We calculate the maximum atomic spin moment and degree of spin polarisation near the Fermi level of 9 crystals that contain silicon. We use PBE and run the calculations in the unnamed plane-wave code. The table below shows the results. The column of mean atomic mass needs no calculation. The formula determines it.

| crystal | max. spin moment of an atom (μB) | degree of spin polarisation (%) | mean atomic mass (u) |
|---|---|---|---|
| GdPdRuSi2 (I-4m2) | 7.0 | 5 | 84.2 |
| SmHfSi (I4/mmm) | 5.7 | 76 | 119.0 |
| DyTiSi (P4/nmm) | 4.8 | 60 | 79.5 |
| Mn4SiGe3 (R3) | 2.0 | 2 | 58.2 |
| CrCo2Si (Heusler) | 1.9 | 100 | 49.5 |
| FeSi (rock salt) | 1.4 | 62 | 42.0 |
| FeSi (P6/mmm) | 1.2 | 61 | 42.0 |
| Co2Pd2SiGe (P-6m2) | 1.2 | 37 | 71.9 |
| Mn2SiGe (P2_1) | 1.1 | 43 | 52.6 |

The maximum atomic spin moment of GdPdRuSi2 is 7.0 μB. This is the largest value here. The smallest value belongs to Mn2SiGe, at 1.1 μB. The table shows a trend. The maximum atomic spin moment is usually larger in crystals whose mean atomic mass is higher. An exception is Co2Pd2SiGe against CrCo2Si. Its mean atomic mass is higher (71.9 u against 49.5 u), yet its maximum atomic spin moment is smaller (1.2 μB against 1.9 μB). The 3 crystals that contain germanium have a mean maximum atomic spin moment of 1.4 μB. The others have a mean of 3.7 μB.